We consider 16 point defects in crystals that contain sulfur. Their distance to the site's neighbours and change in volume per atom were calculated at the PET-OMat-S+D3(BJ) level with UPET 0.3.1 and are listed in the table.

| crystal | crystal structure | defect | mean distance to neighbours (Å) | change in volume (%) |
|---|---|---|---|---|
| CaLu2S4 | spinel | Zn-doped, cell of 28 atoms | 2.42 | -3.126 |
| ZrSnSe2S2 | P3m1 | N-doped, cell of 24 atoms | 2.18 | -2.175 |
| ZnHgS2 | P3m1 | Ga-doped, cell of 36 atoms | 2.30 | -1.780 |
| ZrSeS | C2/m | 12.5% N | 2.07 | -1.460 |
| Mo2TeS3 | P3m1 | As-doped, cell of 24 atoms | 2.58 | -1.376 |
| Sn2SeS3 | Cm | 5.56% As | 2.70 | -1.150 |
| Hf2TiSe3S3 | P3m1 | 8.33% P | 2.55 | -0.552 |
| MoS2 | P6_3/mmc | Ir-doped, cell of 24 atoms | 2.40 | 0.001 |
| BaAu2SnS4 | C222_1 | Pb-doped, cell of 32 atoms | 2.59 | 0.260 |
| In2SeS | P-6m2 | As-doped, cell of 32 atoms | 2.60 | 0.691 |
| Ga2In2Se3S | P3m1 | Cd-doped, cell of 32 atoms | 2.62 | 0.876 |
| Cd2HgS3 | I-4m2 | Cl-doped, cell of 30 atoms | 2.77 | 1.210 |
| WMoSeS3 | P3m1 | Bi-doped, cell of 36 atoms | 2.88 | 1.218 |
| Cd2SeS | R3m | 25% As, −3% biaxial strain in the (0001) plane | 2.55 | 1.239 |
| BaS | I4/mmm | 12.5% Sb, +1% biaxial strain in the (001) plane | 3.33 | 1.821 |
| HfTiS4 | P-3m1 | Bi-doped, cell of 24 atoms | 2.93 | 2.309 |

The values of the change in volume per atom span a range between Zn-doped CaLu2S4, at -3.126 %, and Bi-doped HfTiS4, at 2.309 %. Crystals with a larger distance to the site's neighbours tend to have a larger change in volume per atom as well, although the trend is not strict. Sn2SeS3 with 5.56% As runs against this trend. Its distance to the site's neighbours is larger than that of Cd2SeS with 25% As (2.70 Å against 2.55 Å), yet its change in volume per atom is smaller (-1.150 % against 1.239 %). A further exception is found for Zn-doped CaLu2S4 and ZrSeS with 12.5% N: Zn-doped CaLu2S4 has the larger distance to the site's neighbours (2.42 Å against 2.07 Å), yet its change in volume per atom of -3.126 % is smaller than the value of -1.460 % for ZrSeS with 12.5% N.